Bulk modulus, shear modulus and density in a set of crystals that contain yttrium

For 21 crystals that contain yttrium we calculated the bulk modulus, shear modulus and density with PBEsol, using Quantum ESPRESSO, and the results are collected in the following table.

```
crystal            bulk modulus (GPa)  shear modulus (GPa)  density (g/cm³)
YInPd2 (Heusler)                119.9                   34             9.25
YInN2 (I4_1/amd)                169.3                   97             7.13
YTlTe2 (R-3m)                    36.2                   22             6.93
YScIn2N4 (R-3m)                 182.8                   96             6.90
YTlSe2 (R-3m)                    45.2                   26             6.76
YTe (WC type)                    67.0                   38             6.34
Y2ScInN4 (C2/m)                 177.7                  108             6.24
YGaO3 (R3c)                     147.8                   69             6.11
Y3GaN4 (Cmmm)                   163.8                   91             6.11
YN (rock salt)                  171.4                  129             5.97
Y3Sc2InN6 (P-3m1)               183.6                  117             5.94
YSc2InN4 (Cm)                   187.0                  116             5.90
LaY3 (Cu3Au type)                38.8                   20             5.28
Y3AlO6 (R3)                     153.5                   70             5.18
YSc2N3 (P-3m1)                  195.6                  147             5.02
YScAl2N4 (R-3m)                 210.3                  128             4.81
YC2 (I4/mmm)                    124.4                   44             4.65
NaYSe2 (R-3m)                    41.5                   27             4.49
YScS2 (P4/mmm)                  105.3                   52             4.36
YScP2O8 (I-4m2)                 152.5                   71             4.00
KYS2 (R-3m)                      47.3                   30             3.20
```

For these crystals, the density and the shear modulus seem to vary independently of each other.